Crystals that contain niobium: c-axis phonon-limited resistivity at 300 K, volume per atom, electron–phonon coupling constant and electron mean free path at 300 K

For 11 crystals that contain niobium I give here the c-axis phonon-limited resistivity at 300 K, volume per atom, electron–phonon coupling constant and electron mean free path at 300 K. The values come from my own calculations with PBEsol, run in the unnamed plane-wave code.

| crystal | structure | c-axis phonon-limited resistivity at 300 K (μΩ cm) | volume per atom (Å³) | electron–phonon coupling λ | electron mean free path at 300 K (nm) |
|---|---|---|---|---|---|
| NbAl5Co4 | P4/mmm | 11.8 | 12.25 | 0.1 | 21.7 |
| ZrTaNb2N4 | P3m1 | 66.9 | 10.72 | 0.2 | 12.7 |
| ZrNb2VN4 | P3m1 | 134.4 | 10.24 | 0.2 | 9.5 |
| Nb3B2 | P4/mbm | 6.3 | 12.43 | 0.2 | 17.6 |
| NbW3 | P4/mmm | 3.9 | 16.06 | 0.2 | 25.3 |
| ZrNb5N6 | P-6m2 | 30.7 | 10.63 | 0.2 | 11.2 |
| NbPd3 | I4/mmm | 18.4 | 14.97 | 0.2 | 12.1 |
| Nb2N | P-31m | 22.1 | 13.19 | 0.4 | 5.9 |
| ZrNbC2 | R-3m | 17.2 | 11.79 | 0.5 | 6.0 |
| ZrNbCN | R3m | 28.2 | 11.47 | 0.7 | 4.5 |
| Hf2Nb2C3 | I4/mmm | 39.0 | 13.07 | 0.8 | 2.9 |

No crystal here exceeds the volume per atom of NbW3, which is 16.06 Å³, and none falls below that of ZrNb2VN4, which is 10.24 Å³. A higher c-axis phonon-limited resistivity at 300 K mostly goes with a smaller volume per atom in this table. NbPd3 has a higher c-axis phonon-limited resistivity at 300 K than Nb3B2 (18.4 μΩ cm against 6.3 μΩ cm), yet its volume per atom is larger: 14.97 Å³ against 12.43 Å³. Among the crystals that contain zirconium, 5 in all, the volume per atom averages 10.97 Å³. The remaining crystals average 13.66 Å³.

These calculations say nothing about whether each crystal can be made. Some of them exist only on paper.